Calculated mean nearest-neighbour distance, work function and surface energy of films with (010) faces that contain tungsten

Here are the mean nearest-neighbour distance, work function and surface energy of 10 films with (010) faces that contain tungsten, as obtained from PBE calculations with VASP.

| crystal | crystal structure | film | mean nearest-neighbour distance (Å) | work function (eV) | surface energy (J/m²) |
|---|---|---|---|---|---|
| W2Mo(010) | Fmmm | 11.3 Å | 2.69 | 4.669 | 3.1 |
| NbW2Mo3(010) | Cmm2 | 6.8 Å | 2.71 | 4.703 | 2.9 |
| TaW(010) | Cmmm | 4.6 Å | 2.68 | 4.698 | 2.7 |
| NbWMo(010) | Fmm2 | 4.6 Å | 2.62 | 4.468 | 2.7 |
| TaWN2(010) | Pmc2_1 | 17.5 Å | 2.18 | 4.358 | 2.4 |
| W3MoSi8(010) | Immm | 7.9 Å | 2.55 | 4.502 | 2.4 |
| W2MoSi6(010) | Fmmm | 7.9 Å | 2.55 | 4.484 | 2.4 |
| W2Si3Ge(010) | Amm2 | 9.2 Å | 2.54 | 4.385 | 2.0 |
| Ta3WO8(010) | Cmmm | 10.6 Å | 1.99 | 4.340 | 1.3 |
| ZrHfWN3(010) | Imm2 | 4.5 Å | 2.17 | 2.828 | 1.1 |

ZrHfWN3(010) sits at the low end with a work function of 2.828 eV, and NbW2Mo3(010) at the high end with 4.703 eV. There is a tendency for the work function to be larger where the mean nearest-neighbour distance is larger. Compare NbWMo(010) with W3MoSi8(010): at 2.62 Å against 2.55 Å, the mean nearest-neighbour distance of NbWMo(010) is larger, while its work function of 4.468 eV is smaller than the 4.502 eV of W3MoSi8(010). Compare TaWN2(010) and ZrHfWN3(010): almost equal in mean nearest-neighbour distance (2.18 Å vs. 2.17 Å), yet the work function differs clearly (4.358 eV vs. 2.828 eV).